### Crystals that contain molybdenum: density and volume per atom

PBEsol calculations in ABINIT gave the density and volume per atom listed here for 10 crystals that contain molybdenum. Mean atomic masses come from the formulas, not from the calculations.

```
crystal  structure  density (g/cm³)  volume per atom (Å³)  mean atomic mass (u)
Mo2C         P-3m1              9.2                 12.28                  68.0
CoMo       WC type             10.1                 12.78                  77.4
MoSi2       I4/mmm              6.3                 13.29                  50.7
PtMo       WC type             16.1                 15.03                 145.5
TiMo          Cmmm              7.8                 15.39                  71.9
MoS2          R-3m              5.2                 17.12                  53.4
MoS2         P-3m1              5.1                 17.48                  53.4
MoS2      P6_3/mmc              5.0                 17.88                  53.4
MoSe2     P6_3/mmc              6.9                 20.31                  84.6
MoTe2     P6_3/mmc              7.8                 24.96                 117.0
```

Where the mean atomic mass is higher, the density is usually higher too. One exception is MoSe2 compared with Mo2C: a higher mean atomic mass (84.6 u against 68.0 u), but a lower density (6.9 g/cm³ against 9.2 g/cm³).

The lower density of MoSe2 comes from its larger volume per atom: 20.31 Å³, against 12.28 Å³ for Mo2C. This outweighs its heavier atoms. A further exception: with 53.4 u against 50.7 u, MoS2 (P-3m1) has a higher mean atomic mass than MoSi2, yet a lower density (5.1 g/cm³ against 6.3 g/cm³). MoS2 (P-3m1) has the heavier atoms, yet it is less dense than MoSi2. Each atom occupies 17.48 Å³, against 13.29 Å³ in MoSi2, and that difference in volume decides the density. Averaged over the 3 crystals that contain sulfur, the density is 5.1 g/cm³. For the others it is 9.2 g/cm³. Down the group, the density rises step by step: MoS2 (P6_3/mmc) 5.0 g/cm³, MoSe2 6.9 g/cm³, MoTe2 7.8 g/cm³. PtMo tops the table in density with 16.1 g/cm³, while MoS2 (P6_3/mmc) is at the bottom with 5.0 g/cm³.